# Mean nearest-neighbour distance and density for a set of crystals that contain tellurium

For this exercise I calculated the mean nearest-neighbour distance and density of 14 crystals that contain tellurium with PBE+D4, running CP2K, and collected the results in the table below. Only the mean atomic mass is not a calculated result here. The formula determines it.

```
crystal            mean nearest-neighbour distance (Å)  mean atomic mass (u)  density (g/cm³)
InAuTe2 (P-6m2)                                   2.81                141.75              6.9
BiSb3Te4Se2 (Cm)                                  2.92                124.26              6.7
InTe (R3m)                                        2.83                121.21              5.7
CdTe (rock salt)                                  3.03                120.00              7.2
Cd5Te4Se (R3m)                                    2.78                115.14              5.7
BiSb3Te3Se2S (Cm)                                 2.89                114.71              6.5
Cd5Te4S (R3m)                                     2.74                110.45              5.6
GaInTe2 (R3m)                                     2.70                109.94              5.6
ZnCdTe2 (R3m)                                     2.69                108.25              5.7
Sb2Te2O (P4/nmm)                                  2.67                102.94              6.5
ZnTe (R3m)                                        2.65                 96.49              5.6
MgZnTe2 (R3m)                                     2.68                 86.22              4.6
Zn4Te2SeS (P-42m)                                 2.46                 78.47              5.3
Zn2TeS (P-4m2)                                    2.44                 72.60              5.1
```

On the whole, density rises with mean atomic mass in this table, though not in every case. Among the exceptions I count Cd5Te4S and Sb2Te2O. Here the crystal with the higher mean atomic mass, Cd5Te4S (110.45 u against 102.94 u), has the lower density (5.6 g/cm³ against 6.5 g/cm³).

I find Cd5Te4S less dense than Sb2Te2O, although its atoms are heavier. The explanation is the volume per atom, 32.90 Å³ for Cd5Te4S and 26.25 Å³ for Sb2Te2O. With density being mass over volume per atom, nothing else is needed. The density ranges from 4.6 g/cm³ for MgZnTe2 up to 7.2 g/cm³ for CdTe.